### Crystals that contain selenium: minimum direct gap, volume per atom and formation energy

What follows is a table of minimum direct gap, volume per atom and formation energy for 9 crystals that contain selenium, computed with PBEsol in the unnamed plane-wave code. Mean atomic masses are taken from the formulas rather than calculated.

\begin{tabular}{lrrrr}
\hline
crystal & mean atomic mass (u) & minimum direct gap (eV) & volume per atom (Å³) & formation energy (eV/atom) \\
\hline
BeSeO4 (I-4) & 25 & 4.61 & 13.1 & -1.37 \\
Zn4Se3S (R3m) & 66 & 1.29 & 21.5 & -0.70 \\
Al2CuAsSe2 (I-4m2) & 58 & 0.68 & 21.8 & -0.53 \\
ScCuSe2 (I-42d) & 67 & 1.26 & 23.5 & -0.94 \\
AlAgSe2 (I-42d) & 73 & 1.07 & 24.0 & -0.57 \\
ZnCd3Se4 (P-43m) & 90 & 0.62 & 26.6 & -0.59 \\
In2Se3 (P6\_1) & 93 & 1.00 & 28.7 & -0.49 \\
Mg2Cd2TeSe3 (R3m) & 80 & 0.78 & 28.7 & -0.79 \\
Mg2PbTe2Se (Cm) & 98 & 1.47 & 33.4 & -0.67 \\
\hline
\end{tabular}

For BeSeO4 the volume per atom is 13.1 Å³, the smallest in the set, whereas Mg2PbTe2Se reaches 33.4 Å³, the largest. By and large, the volume per atom is larger for crystals whose mean atomic mass is higher. An exception shows up with Zn4Se3S, whose mean atomic mass of 66 u is higher than that of Al2CuAsSe2 (58 u). Its volume per atom, 21.5 Å³, is nonetheless smaller than the 21.8 Å³ of Al2CuAsSe2.